Birefringence, refractive index and volume per atom of crystals that contain zirconium

The birefringence, refractive index and volume per atom given here for 7 crystals that contain zirconium came from LDA calculations run in the unnamed plane-wave code.

```
crystal,"birefringence, extraordinary less ordinary index",long-wavelength refractive index,volume per atom (Å³)
CaZrF6 (Fm-3m),0.000,1.421,18.5
BaZrO3 (cubic perovskite),0.000,2.216,14.3
ZrO2 (I4_1/amd),-0.048,2.114,13.9
ZrTiO4 (I-4m2),-0.152,2.361,12.4
ZrO2 (P4_2/nmc),-0.111,2.366,10.8
ZrHfO4 (P4/mmm),0.000,2.367,10.5
ZrSi5N8 (I-4),0.024,2.329,10.3
```

In most pairs of crystals, the one with the larger volume per atom had the lower refractive index. Not every pair followed it. ZrO2 (P4_2/nmc) had a larger volume per atom than ZrSi5N8 (10.8 Å³ against 10.3 Å³), but a refractive index of 2.366, which was higher than the 2.329 of ZrSi5N8. The refractive index ranged from 1.421 for CaZrF6 to 2.367 for ZrHfO4.